### Formation energy and mean nearest-neighbour distance for a set of crystals that contain cadmium

Please find below the formation energy and mean nearest-neighbour distance of 12 crystals that contain cadmium, which I calculated with SevenNet-0 in SevenNet 0.13.0.

```
crystal	formation energy (eV/atom)	mean nearest-neighbour distance (Å)
Cd2SO (P4/mmm)	-0.6054	2.558
ZnCdO2 (I4_1/amd)	-1.1575	2.117
ZnCdSe2 (Cm)	-0.6612	2.542
MgCd4Se2S3 (Cm)	-0.6512	2.707
MgCdSi2As4 (I-4)	-0.2347	2.460
Cd4TeSeS2 (P1)	-0.5804	2.625
ZnCd2Sb2P4 (P-42m)	0.1628	2.580
Mg2ZnCdO4 (R-3m)	-1.9282	2.176
MgCd3 (Cu3Au type)	-0.0631	3.149
CdSO4 (Pmn2_1)	-1.3988	1.621
MgZn2CdTe4 (Cm)	-0.5879	2.723
ZnCd3HgTe4Se (C222)	-0.4479	2.739
```

The largest mean nearest-neighbour distance belongs to MgCd3 (3.149 Å), and the smallest mean nearest-neighbour distance to CdSO4 (1.621 Å). Crystals with a higher formation energy tend, on the whole, to have a larger mean nearest-neighbour distance as well. An exception can be seen in MgCdSi2As4, whose formation energy (-0.2347 eV/atom) is higher than that of MgCd4Se2S3 (-0.6512 eV/atom), while its mean nearest-neighbour distance (2.460 Å) is smaller than that of MgCd4Se2S3 (2.707 Å).